## Results for films with (11-20) faces that contain phosphorus (mean nearest-neighbour distance, ionisation energy and electron affinity)

I calculated the mean nearest-neighbour distance, ionisation energy and electron affinity of 6 films with (11-20) faces that contain phosphorus with LDA, using Quantum ESPRESSO, and the values are collected in the table below.

| crystal | crystal structure | film | mean nearest-neighbour distance (Å) | ionisation energy (eV) | electron affinity (eV) |
|---|---|---|---|---|---|
| B2PN(11-20) | R3m | 8.6 Å | 1.62 | 4.979 | 4.9 |
| AlB3As2P2(11-20) | R3m | 8.5 Å | 2.00 | 5.309 | 5.0 |
| InBP2(11-20) | R3m | 3.6 Å | 2.02 | 5.546 | 4.4 |
| ZnSiAsP(11-20) | R3m | 7.7 Å | 2.24 | 5.412 | 4.9 |
| Al2Ga3As2P3(11-20) | R3m | 7.8 Å | 2.34 | 5.511 | 4.5 |
| Al3In2As3P2(11-20) | R3m | 8.1 Å | 2.42 | 5.468 | 4.4 |

There is a loose tendency for crystals with a higher ionisation energy to have a smaller electron affinity. I'd point out AlB3As2P2(11-20) and B2PN(11-20) as a counterexample. AlB3As2P2(11-20) has an ionisation energy of 5.309 eV and B2PN(11-20) one of 4.979 eV, while their electron affinities are 5.0 eV and 4.9 eV, so the electron affinity of AlB3As2P2(11-20) is larger. InBP2(11-20) comes out on top in ionisation energy at 5.546 eV, while B2PN(11-20) sits at the bottom with 4.979 eV.